### Density of states near the Fermi level and maximum atomic spin moment of crystals that contain iron

For 11 crystals that contain iron, the density of states near the Fermi level and maximum atomic spin moment were calculated with revTPSS, using VASP. The results are given in the following table. The structures used were those relaxed previously with PBE, a separate method. Unlike the other columns, the mean atomic mass was not calculated but derived from the formula.

| crystal | structure | DOS within 0.2 eV of the Fermi level (states/eV per atom) | max. spin moment of an atom (μB) | mean atomic mass (u) |
|---|---|---|---|---|
| Fe2Ni3Pt3 | Cmmm | 0.7 | 3.180 | 109 |
| Fe2NiPt3 | P2/m | 0.9 | 3.072 | 126 |
| TlFeO3 | R-3c | 0.4 | 2.879 | 62 |
| Fe2Co3Cu3 | P-4m2 | 0.7 | 2.772 | 60 |
| Fe5Co3 | Im-3m | 0.3 | 2.735 | 57 |
| FeCoNi | P2/m | 0.8 | 2.705 | 58 |
| ZnFe2Co | P4/mmm | 0.5 | 2.594 | 59 |
| Fe4N | P-43m | 1.0 | 2.288 | 47 |
| Fe2CoSi | P4/mmm | 0.7 | 2.259 | 50 |
| MnFe2 | CdI2 type | 1.0 | 2.089 | 56 |
| FeB | Pnma | 0.8 | 1.329 | 33 |

Among these crystals the maximum atomic spin moment is largest for Fe2Ni3Pt3 (3.180 μB) and smallest for FeB (1.329 μB). A larger maximum atomic spin moment mostly goes together with a higher mean atomic mass in this table. Against the tendency, Fe5Co3 shows a larger maximum atomic spin moment than ZnFe2Co (2.735 μB against 2.594 μB) together with a lower mean atomic mass (57 u against 59 u). A mean maximum atomic spin moment of 2.986 μB is found for the 3 crystals that contain nickel, and one of 2.368 μB for the others.